### Calculated mean nearest-neighbour distance, band gap and density of crystals that contain beryllium

For 7 crystals that contain beryllium, VASP 6.6.1 calculations at the revTPSS level give the mean nearest-neighbour distance, band gap and density shown below.

| crystal | structure | mean nearest-neighbour distance (Å) | band gap (eV) | density (g/cm³) |
|---|---|---|---|---|
| BeS | zinc blende | 2.111 | 3.177 | 2.354 |
| BeSe | P4_2/mnm | 2.218 | 2.991 | 4.042 |
| BeSe | zinc blende | 2.237 | 2.714 | 4.239 |
| Sc3BePS4 | P-43m | 2.295 | 1.439 | 2.854 |
| BePbAs2 | R3m | 2.418 | 0.000 | 6.462 |
| BeCo | CsCl type | 2.223 | 0.000 | 6.671 |
| TiBe | CsCl type | 2.522 | 0.000 | 3.823 |

A larger mean nearest-neighbour distance tends to go with a smaller band gap. Compare Sc3BePS4 with BeCo. With 2.295 Å, Sc3BePS4 has the larger mean nearest-neighbour distance (against 2.223 Å), yet its band gap of 1.439 eV is larger than the 0.000 eV of BeCo. The mean nearest-neighbour distance of BeSe (zinc blende) (2.237 Å) is close to that of BeCo (2.223 Å). Their band gaps, 2.714 eV and 0.000 eV, are not.